## Crystals that contain indium, calculated minimum optical phonon frequency, volume per atom and maximum zone-centre phonon frequency without LO shift

Listed below are 16 crystals that contain indium together with their minimum optical phonon frequency, volume per atom and maximum zone-centre phonon frequency without LO shift. All values were calculated with PBEsol using the unnamed plane-wave code.

```
crystal	structure	min. optical phonon at Γ (cm⁻¹)	volume per atom (Å³)	max. phonon at Γ, no LO shift (cm⁻¹)
InBi2BrO4	P4/mmm	37	16.577	534.07
In2CuBiSe2	I-4m2	18	28.259	191.70
InOF	Fddd	-39	12.647	592.39
InB2N3	P3m1	62	8.655	1245.85
LuInSi2O7	C2	96	12.260	1084.16
InAu6Sn	P-6m2	38	18.252	145.51
Al5InAs6	P31m	59	23.608	356.92
InAuS2	I-42d	-27	23.598	305.00
Ga5InP6	P3m1	43	20.942	383.49
Ba2InPO6	P4/mmm	-618	13.030	1028.01
LiInO2	I4_1/amd	127	10.900	540.38
GaInSbP	P3m1	34	26.956	303.71
Sr2VInS6	Pmm2	-86	23.871	449.76
Sc3Al2InN6	C2/m	-145	10.556	633.62
AlIn4P5	R3m	39	24.348	431.11
Ga2In3N5	Imm2	81	13.717	643.38
```

- Crystals with a higher maximum zone-centre phonon frequency without LO shift tend to have a smaller volume per atom.
- An exception is found for AlIn4P5 and InAu6Sn: the maximum zone-centre phonon frequency without LO shift of AlIn4P5 is higher (431.11 cm⁻¹ against 145.51 cm⁻¹), yet its volume per atom is larger (24.348 Å³ against 18.252 Å³).
- Another exception is given by Ba2InPO6 and LiInO2. The higher maximum zone-centre phonon frequency without LO shift is found for Ba2InPO6 (1028.01 cm⁻¹ against 540.38 cm⁻¹), but its volume per atom of 13.030 Å³ is larger than the 10.900 Å³ of LiInO2.
- A mean volume per atom of 10.976 Å³ is found for the 3 crystals that contain nitrogen, compared with 19.634 Å³ for the rest.

In the table of phonon frequencies, imaginary frequencies are listed as negative numbers. Where such a value appears, the structure is not stable in the form given.